For this report I calculated the mean nearest-neighbour distance and density of 13 crystals that contain tungsten, using PET-OMAD-S in UPET, and the results are gathered in the table below. Unlike the other columns, the mean atomic mass comes straight from the formula rather than from the calculations.

```
crystal,structure,mean nearest-neighbour distance (Å),density (g/cm³),mean atomic mass (u)
NbW6,C2/m,2.7242,17.81,170.85
TiW4,R-3m,2.7014,16.67,156.65
W2MoSn6,C222,2.8793,11.36,130.65
TaAl2W,P4/mmm,2.7530,11.06,104.69
TaW3Mo2B2P2,Pm,2.3166,13.10,100.79
NbW2Si3Ge3,I4mm,2.6479,9.73,84.75
Li6WSiTe8,P-42m,2.6107,3.78,79.65
Ti2NbW3N6,P3m1,2.1541,11.50,68.68
Ti2WMoCN,Imm2,2.0353,9.11,66.92
TaWO5,Amm2,1.9159,7.85,63.54
Sr2MgWS6,I4/m,2.5054,4.46,57.57
Ti2WSi6,C222,2.5240,6.09,49.79
W2SiGeO8,Pmmm,1.8769,8.22,49.70
```

Looking at the mean nearest-neighbour distance, the two ends of the range are W2MoSn6 at 2.8793 Å and W2SiGeO8 at 1.8769 Å. On the whole, crystals with a larger mean nearest-neighbour distance also have a higher mean atomic mass, although the pattern is not perfect. One exception concerns Ti2WSi6 and Ti2NbW3N6. The mean nearest-neighbour distance is larger for Ti2WSi6 (2.5240 Å) than for Ti2NbW3N6 (2.1541 Å), while the mean atomic mass of Ti2WSi6, at 49.79 u, is lower than that of Ti2NbW3N6, at 68.68 u. NbW6 and TaAl2W have almost the same mean nearest-neighbour distance (2.7242 Å and 2.7530 Å), but their mean atomic mass differs clearly, at 170.85 u and 104.69 u.